# Computed work function and electron affinity for a set of sheets that contain selenium

In this example we consider 8 sheets that contain selenium. For each of them the work function and electron affinity were calculated at the PBE level using VASP, and the results are collected in the following table.

| crystal | work function (eV) | electron affinity (eV) |
|---|---|---|
| ZrHf3Te4Se4 | 4.792 | 4.767 |
| Hf3TeSe5 | 4.926 | 4.877 |
| Ta2NiSe5 | 4.956 | 4.925 |
| VSe2 | 4.991 | 5.314 |
| MoSeS | 5.349 | 4.062 |
| Ti3Se5S | 5.381 | 5.635 |
| InSbTeSe2 | 5.516 | 4.993 |
| HfSnSeS3 | 6.240 | 6.179 |

Among these crystals, the electron affinity is largest for HfSnSeS3 and smallest for MoSeS, with values of 6.179 eV and 4.062 eV respectively. The table suggests a connection between work function and electron affinity. Crystals with a larger work function usually show a larger electron affinity as well. The tendency does not hold for every pair. Compare MoSeS and Hf3TeSe5: MoSeS has the larger work function (5.349 eV against 4.926 eV), while its electron affinity is smaller (4.062 eV against 4.877 eV). For MoSeS the work function is 5.349 eV and for Ti3Se5S it is 5.381 eV, almost the same value. The electron affinity, on the other hand, is 4.062 eV for MoSeS and 5.635 eV for Ti3Se5S.